We calculated the effective hole mass, formation energy and mean nearest-neighbour distance of 16 crystals of space group Cm with PBEsol. The calculations were run in the unnamed code. The results are in the table.

| crystal | hole mass (mₑ) | formation energy (eV/atom) | mean nearest-neighbour distance (Å) |
|---|---|---|---|
| MgCd3HgSe5 | 0.1 | −0.620 | 2.6090 |
| MgCd2Hg3S6 | 0.1 | −0.547 | 2.4995 |
| Zn2TeSe | 0.2 | −0.519 | 2.4874 |
| Ga6As5P | 0.1 | −0.325 | 2.4186 |
| Al5In2SbAsP5 | 0.4 | −0.373 | 2.4151 |
| Si3Ge11 | 0.1 | 0.008 | 2.4144 |
| Al5In2AsP6 | 0.4 | −0.445 | 2.3931 |
| AlGa4SbP4 | 0.3 | −0.342 | 2.3820 |
| Y2ScGa2InN6 | 0.6 | −0.892 | 2.1703 |
| Sc3AlInN5 | 0.6 | −1.387 | 2.1558 |
| Sc2AlInN4 | 0.5 | −1.224 | 2.1529 |
| MgZn3Cd2O6 | 0.5 | −1.479 | 1.9950 |
| Zr3HfSi4C8 | 1.8 | −0.044 | 1.9552 |
| AlGaIn2O6 | 2.6 | −1.964 | 1.9352 |
| VGaC2 | 2.4 | 0.413 | 1.9009 |
| ScAl3O6 | 2.1 | −3.114 | 1.8670 |

There is a trend in the table. Crystals with a larger effective hole mass tend to have a smaller mean nearest-neighbour distance. An exception is Zn2TeSe. Its effective hole mass is larger than that of Si3Ge11, at 0.2 mₑ against 0.1 mₑ. Its mean nearest-neighbour distance is larger, though, at 2.4874 Å against 2.4144 Å. One more exception is Y2ScGa2InN6 compared with Sc2AlInN4. Its effective hole mass is larger, 0.6 mₑ against 0.5 mₑ. Its mean nearest-neighbour distance is larger, 2.1703 Å against 2.1529 Å. In the table, the mean nearest-neighbour distance ranges from 1.8670 Å for ScAl3O6 to 2.6090 Å for MgCd3HgSe5. So MgCd3HgSe5 has the largest mean nearest-neighbour distance and ScAl3O6 the smallest mean nearest-neighbour distance.